Work function, net spin moment per atom and surface energy across a set of films with (101) faces

Below are work function, net spin moment per atom and surface energy for 18 films with (101) faces. Every value is a calculated result. The calculations used PBE and were run in VASP.

| crystal | crystal structure | film | work function (eV) | net moment per atom (μB) | surface energy (J/m²) |
|---|---|---|---|---|---|
| Co2B(101) | I4/mcm | 6.5 Å | 4.7 | 0.752 | 2.7 |
| FeNi(101) | P4/mmm | 16.5 Å | 4.9 | 1.656 | 2.1 |
| Co2Pt3Rh(101) | P4/mmm | 7.9 Å | 4.9 | 0.967 | 2.0 |
| Ni2Pd(101) | I4/mmm | 5.2 Å | 4.7 | 0.608 | 1.8 |
| EuCo2Si2(101) | I4/mmm | 7.3 Å | 4.5 | 1.395 | 1.7 |
| CoPt(101) | P4/mmm | 13.1 Å | 5.2 | 1.148 | 1.7 |
| LaMn2Si2(101) | I4/mmm | 7.5 Å | 4.4 | 0.923 | 1.6 |
| LaMn2Ge2(101) | I4/mmm | 7.6 Å | 4.3 | 1.047 | 1.3 |
| BaMn2P2(101) | I4/mmm | 7.3 Å | 3.8 | 0.876 | 1.1 |
| SrCo2As2(101) | I4/mmm | 7.5 Å | 4.0 | 0.000 | 0.9 |
| BaMn2As2(101) | I4/mmm | 3.7 Å | 3.7 | 1.349 | 0.8 |
| Ce2BiO2(101) | I4/mmm | 7.7 Å | 2.3 | 0.249 | 0.8 |
| KFe2As2(101) | I4/mmm | 3.6 Å | 4.2 | 0.859 | 0.8 |
| CsMn2P2(101) | I4/mmm | 7.4 Å | 3.6 | 0.980 | 0.7 |
| Nd2SbO2(101) | I4/mmm | 3.8 Å | 3.5 | 1.171 | 0.6 |
| CrSb2(101) | I4/mcm | 6.5 Å | 4.5 | 0.964 | 0.6 |
| Ga2NiSe4(101) | I-42m | 14.8 Å | 5.4 | 0.284 | 0.4 |
| FeO(101) | P4_2/mmc | 4.9 Å | 5.1 | 1.495 | 0.1 |

The net spin moment per atom is largest for FeNi(101) (1.656 μB) and smallest for SrCo2As2(101) (0.000 μB). Knowing the net spin moment per atom of a crystal in this table says little about its work function. Compare Co2Pt3Rh(101) with CsMn2P2(101). Their net spin moment per atom values, 0.967 μB and 0.980 μB, are nearly the same. Their work function values, 4.9 eV and 3.6 eV, are clearly different.